## Table of maximum shift of a host atom, defect formation energy, outward shift of the neighbours and density of states near the Fermi level for point defects in crystals that contain copper

For 10 point defects in crystals that contain copper, the maximum shift of a host atom, defect formation energy, outward shift of the neighbours and density of states near the Fermi level below were calculated with PBEsol using the unnamed plane-wave code.

| crystal | crystal structure | defect | max. shift of a host atom (Å) | defect formation energy (eV) | mean outward shift of neighbours (Å) | DOS within 0.4 eV of the Fermi level (states/eV per atom) |
|---|---|---|---|---|---|---|
| Hf2CoCu | P4/mmm | Hf vacancy, cell of 31 atoms | 0.263 | 2.146 | 0.142 | 0.80 |
| Hf2Cu | I4/mmm | Hf-on-Cu antisite, −0.8% biaxial strain in the (001) plane, cell of 27 atoms | 0.074 | 2.605 | 0.031 | 0.78 |
| NbCuPd6 | P4/mmm | Cu-on-Pd antisite (next to 4 Cu and 8 Pd), cell of 32 atoms | 0.030 | 0.058 | -0.018 | 0.70 |
| CuPd2Sn | Pmmm | Sn-on-Cu antisite (next to 2 Cu, 6 Pd and 4 Sn), cell of 32 atoms | 0.183 | 0.671 | 0.076 | 0.48 |
| Al7Cu | P2/m | Cu-on-Al antisite (site 5 of 5), cell of 32 atoms | 0.117 | -0.247 | -0.036 | 0.38 |
| Al3Cu2 | C2/m | Al-on-Cu antisite, cell of 35 atoms | 0.149 | 0.661 | 0.037 | 0.31 |
| ThCu2Si2 | I4/mmm | Cu-on-Si antisite, cell of 25 atoms | 0.060 | 0.830 | 0.026 | 0.30 |
| MgAl2Cu | Cmcm | Mg-on-Cu antisite, cell of 32 atoms | 0.201 | 1.908 | 0.153 | 0.27 |
| ZnCu | R-3m | Zn-on-Cu antisite, cell of 32 atoms | 0.039 | 0.148 | 0.020 | 0.26 |
| Ba2LuCu3O6 | P4/mmm | O vacancy (5-fold site), cell of 47 atoms | 0.081 | 4.165 | -0.061 | 0.23 |

- Of these crystals, the Mg-on-Cu antisite in MgAl2Cu has the largest outward shift of the neighbours, at 0.153 Å, and the O vacancy in Ba2LuCu3O6 the smallest outward shift of the neighbours, at -0.061 Å.
- Crystals with a larger outward shift of the neighbours mostly have a larger maximum shift of a host atom.
- The Cu-on-Si antisite in ThCu2Si2 and the Cu-on-Al antisite in Al7Cu run against the tendency. The Cu-on-Si antisite in ThCu2Si2 has the larger outward shift of the neighbours, 0.026 Å against -0.036 Å, yet the smaller maximum shift of a host atom, 0.060 Å against 0.117 Å.
- Likewise, the outward shift of the neighbours of the Zn-on-Cu antisite in ZnCu is larger than that of the O vacancy in Ba2LuCu3O6 (0.020 Å against -0.061 Å), while its maximum shift of a host atom is smaller (0.039 Å against 0.081 Å).

Only neutral defects are considered, and atoms are exchanged with the pure elements in computing their energies.